Minimum optical phonon frequency, elastic constant C13 and shear modulus for crystals that contain arsenic

7 crystals that contain arsenic, minimum optical phonon frequency, elastic constant C13 and shear modulus. All values calculated with PET-OMAD-S in UPET 0.3.1.

| crystal | min. optical phonon at Γ (cm⁻¹) | C13 (GPa) | shear modulus (GPa) |
|---|---|---|---|
| CaPb2BiAs (P3m1) | 43.15 | 30.3 | 4.6 |
| Ga2In3AsP4 (R3m) | 36.00 | 38.2 | 32.5 |
| GaB3As2N2 (P3m1) | 104.57 | 63.0 | 66.1 |
| In3As2P (I-4m2) | 48.87 | 44.5 | 26.7 |
| Ga2In5SbAs6 (R3m) | 23.74 | 31.4 | 24.8 |
| K4ZnBiAs (R3m) | 20.54 | 6.6 | 3.1 |
| Al2GaAsN2 (I-4m2) | 127.76 | 105.8 | 53.9 |

As a tendency, elastic constant C13 is higher in crystals whose shear modulus is higher. Compare Ga2In3AsP4 and In3As2P: shear modulus 32.5 GPa against 26.7 GPa, elastic constant C13 38.2 GPa against 44.5 GPa. Here the higher shear modulus comes with an elastic constant C13 that is lower.

Crystals that contain gallium (4 of them) average 44.3 GPa in shear modulus. The remaining crystals average 11.5 GPa. Of the crystals listed, GaB3As2N2 has the highest shear modulus and K4ZnBiAs the lowest.